Using ABINIT 10.8.3 and PBE, we obtained the band gaps of 9 crystals that contain indium, listed in the table that follows. Structural relaxation was carried out separately, with PBEsol, ahead of these calculations. Unlike the calculated values, the mean atomic mass comes from the formula rather than from the calculations.

```
crystal,structure,mean atomic mass (u),band gap (eV)
GaInP2,P3m1,61.6,0.68
AlIn2AsP2,P3m1,65.6,0.70
In5Ag3Sn3Sb,Amm2,114.6,0.00
AlInAsP,R3m,61.9,0.80
Al2GaInSbAsP2,Pm,62.1,0.29
GaInAs2,P3m1,83.6,0.00
Ga2InN3,P-3m1,49.4,0.51
K2InAgCl6,Fm-3m,51.4,0.88
GaInSb2,P3m1,107.0,0.00
```

The band gap and the mean atomic mass largely run against each other here: a larger band gap usually comes with a lower mean atomic mass. The trend does not hold for AlInAsP and Ga2InN3. Although the band gap of AlInAsP is larger (0.80 eV versus 0.51 eV), its mean atomic mass (61.9 u) is higher than that of Ga2InN3 (49.4 u). The band gaps reported here come from PBE, which usually places them lower than measurements do.